## Calculated net spin moment per atom and work function for films that contain iron

The table lists the net spin moment per atom and work function of 10 films that contain iron. We calculate all values with r2SCAN in VASP.

\begin{tabular}{lrrrr}
\hline
crystal & crystal structure & film & net moment per atom (μB) & work function (eV) \\
\hline
ZrFe6Ge4(0001) & R-3m & 19.7 Å & 1.488 & 5.1 \\
FePdTe2(10-10) & P-3m1 & 10.3 Å & 0.788 & 4.9 \\
GaFe(110) & CsCl type & 10.2 Å & 1.238 & 4.7 \\
FeCo4Ni4(001) & I4/mmm & 6.9 Å & 1.482 & 4.6 \\
GaFe3(311) & Cu3Au type & 4.3 Å & 2.032 & 4.6 \\
MnFe(110) & CsCl type & 5.9 Å & 3.284 & 4.5 \\
Al5Fe3(110) & P4/mmm & 4.1 Å & 0.766 & 4.4 \\
FeCo8Ni3(10-10) & P-31m & 7.4 Å & 1.650 & 4.4 \\
Fe3Pt(311) & Cu3Au type & 6.6 Å & 2.390 & 4.4 \\
FeSi(001) & P2\_13 & 4.4 Å & 1.083 & 4.3 \\
\hline
\end{tabular}

The net spin moment per atom ranges from 0.766 μB for Al5Fe3(110) up to 3.284 μB for MnFe(110). The net spin moment per atom does not follow the work function in any clear way here.